## Table: band gaps of crystals with the cubic perovskite structure

For 17 crystals with the cubic perovskite structure, we calculated the band gaps with HSE03, using VASP. The results are collected in the following table. The crystal structures had been relaxed with PBEsol before these calculations. No calculation is involved in the mean atomic mass. It is fixed by the formula.

| crystal | band gap (eV) | mean atomic mass (u) |
|---|---|---|
| KMgF3 | 9.26 | 24.1 |
| CaTiO3 | 3.14 | 27.2 |
| KMnF3 | 3.46 | 30.2 |
| KFeF3 | 0.00 | 30.4 |
| KNiF3 | 4.89 | 31.0 |
| KCoF3 | 0.00 | 31.0 |
| RbMgF3 | 9.31 | 33.4 |
| KNbO3 | 2.50 | 36.0 |
| SrTiO3 | 3.07 | 36.7 |
| LaVO3 | 0.00 | 47.6 |
| KTaO3 | 3.25 | 53.6 |
| AlBiO3 | 2.49 | 56.8 |
| PbTiO3 | 2.48 | 60.6 |
| SrHfO3 | 5.02 | 62.8 |
| PbZrO3 | 3.30 | 69.3 |
| RuBiO3 | 0.00 | 71.6 |
| HfPbO3 | 3.34 | 86.7 |

If you sort the crystals by band gap, the mean atomic mass does not rise or fall in any clear pattern.